# Crystals that contain oxygen: density and volume per atom

UPET 0.3.1 calculations at the PET-OMat-S level gave the density and volume per atom of 11 crystals that contain oxygen shown in the table. The mean atomic mass given in the table is obtained from the formula, not from the calculations.

\begin{tabular}{lrrr}
\hline
crystal & mean atomic mass (u) & density (g/cm³) & volume per atom (Å³) \\
\hline
SrTi2PbO6 (P4mm) & 48.65 & 6.376 & 12.7 \\
NaNbO3 (R3m) & 32.78 & 4.162 & 13.1 \\
SiO2 (P6\_322) & 20.03 & 2.057 & 16.2 \\
Si2GeSnO8 (P3m1) & 31.29 & 2.488 & 20.9 \\
Zr2HfTiO8 (P-4m2) & 44.73 & 6.665 & 11.1 \\
Li12Mn4SO11 (Amm2) & 18.25 & 2.731 & 11.1 \\
CeZnSbO (P4/nmm) & 85.81 & 6.920 & 20.6 \\
TiVO4 (P2\_1/m) & 27.13 & 2.687 & 16.8 \\
CrTeO6 (P4mm) & 34.45 & 4.282 & 13.4 \\
BaLaCuBO5 (P4bm) & 47.84 & 5.935 & 13.4 \\
TiSi3O8 (Immm) & 21.68 & 4.131 & 8.7 \\
\hline
\end{tabular}

The volume per atom is largest for Si2GeSnO8 (20.9 Å³) and smallest for TiSi3O8 (8.7 Å³). The values show no clear connection between volume per atom and density. Density is calculated as mean atomic mass over volume per atom. If the mass is given in u and the volume in Å³, multiplying by 1.6605 gives the density in g/cm³.